A table of surface energy and mean nearest-neighbour distance for films with (0001) faces

Each row of the table is one of 9 films with (0001) faces, and the columns give the surface energy and mean nearest-neighbour distance. These numbers were not measured but calculated, with PBEsol in VASP 6.6.1.

| crystal | crystal structure | film | surface energy (J/m²) | mean nearest-neighbour distance (Å) |
|---|---|---|---|---|
| Zr(0001) | hcp | 10.2 Å | 1.785 | 3.025 |
| In2Pt3(0001) | P6_3/mmc | 6.9 Å | 1.128 | 2.705 |
| Ag(0001) | hcp | 7.0 Å | 1.030 | 2.854 |
| Ag3Au(0001) | P6_3/mmc | 4.7 Å | 0.972 | 2.865 |
| Y2O3(0001) | P-3m1 | 17.7 Å | 0.864 | 2.260 |
| Pb(0001) | hcp | 8.9 Å | 0.487 | 3.437 |
| Lu2S3(0001) | R-3c | 9.0 Å | 0.242 | 2.605 |
| K3Sb(0001) | P6_3/mmc | 16.0 Å | 0.201 | 3.519 |
| MoPb2(0001) | P6_422 | 10.1 Å | 0.155 | 2.724 |

The surface energy and the mean nearest-neighbour distance show no clear connection in these results. Among these crystals, the mean nearest-neighbour distance is largest for K3Sb(0001), where it reaches 3.519 Å. It is smallest for Y2O3(0001), at 2.260 Å.